## Densities for a set of crystals that contain silicon

I ran LDA calculations in the unnamed code for 7 crystals that contain silicon, and the table below gives the densities that came out of them. The mean atomic mass in the table is not a result of the calculations but follows directly from the formula.

```
crystal,density (g/cm³),mean atomic mass (u)
WSiGe (I4mm),11.4,94.9
NiPtSiGe (P2_1),10.7,88.6
NiPdSi (P-62m),8.9,64.4
ZrTiSi2 (Cmmm),5.2,48.8
Si4Ge3C (P-43m),4.1,42.8
ZnGa2SiO6 (I4/m),5.5,32.9
Si7SnC8 (F-43m),4.0,25.7
```

The mean atomic mass follows the density fairly well, in the sense that crystals whose density is higher mostly have a higher mean atomic mass too. Not every pair fits, though. ZnGa2SiO6 has a density of 5.5 g/cm³ and ZrTiSi2 one of 5.2 g/cm³, so ZnGa2SiO6 is the one with the higher density, and still its mean atomic mass of 32.9 u is lower than the 48.8 u of ZrTiSi2.

The lower density of ZrTiSi2 compared with ZnGa2SiO6, despite its heavier atoms, comes down to volume. Each atom takes up 15.482 Å³, against 9.898 Å³ for ZnGa2SiO6, and since density is mean atomic mass over volume per atom, that is the whole explanation. No crystal in the table has a density above that of WSiGe, which is 11.4 g/cm³, or below that of Si7SnC8, which is 4.0 g/cm³.

Since LDA usually gives volumes slightly smaller than measured, the densities it gives are slightly too high.